Computed elastic constant C12 and volume per atom for crystals that contain lithium

Below are 12 crystals that contain lithium with their elastic constant C12 and volume per atom. All values were calculated with LDA in SIESTA.

| crystal | C12 (GPa) | volume per atom (Å³) |
|---|---|---|
| LiCu3O2 (R-3m) | 116.86 | 11.8 |
| LiGa2Co (Heusler) | 114.37 | 11.8 |
| LiAlAu2 (Heusler) | 114.34 | 14.5 |
| LiAlCu2 (Heusler) | 104.00 | 11.7 |
| LiAlAg2 (Heusler) | 91.04 | 14.8 |
| LiGa2Au (Heusler) | 85.33 | 15.3 |
| Li2AgGe (Heusler) | 61.49 | 13.9 |
| Li2CuSn (F-43m) | 55.06 | 14.5 |
| LiInSe2 (P3m1) | 34.12 | 24.9 |
| LiAl2AgTe4 (I-4) | 33.85 | 29.0 |
| Na3LiO2 (R-3m) | 29.08 | 17.2 |
| Na2Li2TeSe (R3m) | 20.97 | 23.8 |

The elastic constant C12 is highest for LiCu3O2, at 116.86 GPa, and lowest for Na2Li2TeSe, at 20.97 GPa. In most cases a higher elastic constant C12 goes with a smaller volume per atom, although there are exceptions. Take LiAlAg2 and Li2AgGe, which do not fit: the elastic constant C12 of LiAlAg2 is higher (91.04 GPa, against 61.49 GPa for Li2AgGe), whilst its volume per atom is larger (14.8 Å³, against 13.9 Å³). Along LiAlCu2 104.00 GPa, LiAlAg2 91.04 GPa, LiAlAu2 114.34 GPa, where one element moves down its group, the elastic constant C12 does not change in a single direction. LDA usually gives volumes slightly smaller than measured ones, and so densities that are slightly too high.